The table lists the maximum shift of a host atom and outward shift of the neighbours of 11 point defects in crystals that contain nitrogen, calculated with PET-OMat-S in UPET 0.3.1.

| crystal | crystal structure | defect | max. shift of a host atom (Å) | mean outward shift of neighbours (Å) |
|---|---|---|---|---|
| Si3N4 | P6_3/m | Si vacancy, cell of 41 atoms | 0.18 | 0.120 |
| YSc4N5 | C2/m | N vacancy (next to 5 Sc and 1 Y), cell of 29 atoms | 0.11 | 0.094 |
| ZrHfTi2N4 | Pmmm | N vacancy (next to 2 Hf and 4 Ti), cell of 31 atoms | 0.11 | 0.090 |
| TiN | rock salt | N vacancy, cell of 31 atoms | 0.08 | 0.081 |
| HfSi2N4 | R3m | N vacancy (next to 3 Si), cell of 27 atoms | 0.21 | 0.047 |
| B2PN | P-4m2 | B vacancy, cell of 31 atoms | 0.30 | 0.030 |
| TaNb4CN4 | P3m1 | N vacancy (site 2 of 4), cell of 39 atoms | 0.02 | 0.015 |
| ZrHf2TiN4 | R3m | Ti-on-Hf antisite (site 2 of 2), cell of 32 atoms | 0.03 | -0.009 |
| SiGeN2O | Cm | N vacancy (next to 1 Ge and 2 Si), cell of 29 atoms | 0.27 | -0.036 |
| YScInN3 | Imm2 | Sc-on-Y antisite, cell of 30 atoms | 0.08 | -0.074 |
| Ga2PN | P3m1 | P vacancy (site 1 of 3), cell of 35 atoms | 0.32 | -0.221 |

The Si vacancy in Si3N4 has the largest outward shift of the neighbours of all entries, 0.120 Å, while the P vacancy in Ga2PN has the smallest outward shift of the neighbours, -0.221 Å. Sorting the crystals by maximum shift of a host atom does not produce any clear ordering in outward shift of the neighbours.